## Crystals of space group P-6m2 and their shear modulus and elastic constant C12

This table collects shear modulus and elastic constant C12 for 11 crystals of space group P-6m2, each calculated with SevenNet-0 in SevenNet.

```
crystal     shear modulus (GPa)  C12 (GPa)
NaCuHg                     10.1       31.8
TiMo2CN2                   98.9      211.3
Zr2V                       20.1       89.2
HfVN2                      84.7      179.2
Ba2AuPtAs2                 19.2       62.3
Ta3Nb2N5                  152.4      218.8
MnZnAl9W                   13.1      101.0
YSc2AlO6                   52.5      144.1
Zr4AlInC2                  43.5       84.7
RbHgCO3F                   14.7       45.0
NbAlMoC                    50.4      138.0
```

The shear modulus is highest for Ta3Nb2N5 and lowest for NaCuHg, at 152.4 GPa and 10.1 GPa respectively. As a rule, the entries with a higher shear modulus are also those with a higher elastic constant C12. Compare Ba2AuPtAs2 with MnZnAl9W. Ba2AuPtAs2 has the higher shear modulus, 19.2 GPa against 13.1 GPa, and still its elastic constant C12 of 62.3 GPa is lower than the 101.0 GPa of MnZnAl9W. A mean shear modulus of 112.0 GPa holds for the 3 crystals that contain nitrogen, against 27.9 GPa for the rest.